The following values of transverse speed of sound and shear modulus for 11 crystals that contain platinum are calculated, not measured. The calculations used EAM as implemented in LAMMPS 22 Jul 2025. The mean atomic mass column is derived from the formula, not from the calculations. These calculations say nothing about whether every crystal listed can be made, and some of them exist only on paper.

\begin{tabular}{lrrr}
\hline
crystal & mean atomic mass (u) & transverse speed of sound (km/s) & shear modulus (GPa) \\
\hline
Al2Ni5Pt (R-3m) & 68 & 2.045 & 38 \\
Fe3Ni7PdPt (Pmmm) & 73 & 2.263 & 53 \\
Fe6AgPt (P4/mmm) & 80 & 1.666 & 29 \\
CoCu2Pt (P4mm) & 95 & 1.974 & 51 \\
CoNi2PdPt (Pm) & 96 & 2.126 & 57 \\
Fe2Co3Pt3 (P4mm) & 109 & 1.922 & 54 \\
CoNiPd2Pt2 (P2\_1/m) & 120 & 2.081 & 64 \\
Pd3Pt (Cu3Au type) & 129 & 2.031 & 60 \\
Ni3PdPt4 (P4mm) & 133 & 1.945 & 63 \\
TaPtMo2 (P4\_2/mmc) & 142 & 2.561 & 93 \\
AgPt (P4/mmm) & 151 & 1.801 & 53 \\
\hline
\end{tabular}

- Where the mean atomic mass is higher, the shear modulus is usually higher too, although the relation is not strict.
- AgPt and CoNiPd2Pt2 run against this trend. The mean atomic mass of AgPt is higher (151 u versus 120 u), while its shear modulus is lower (53 GPa versus 64 GPa).
- Among the 3 crystals that contain iron, the shear modulus averages 45 GPa. Among the remaining crystals it averages 60 GPa.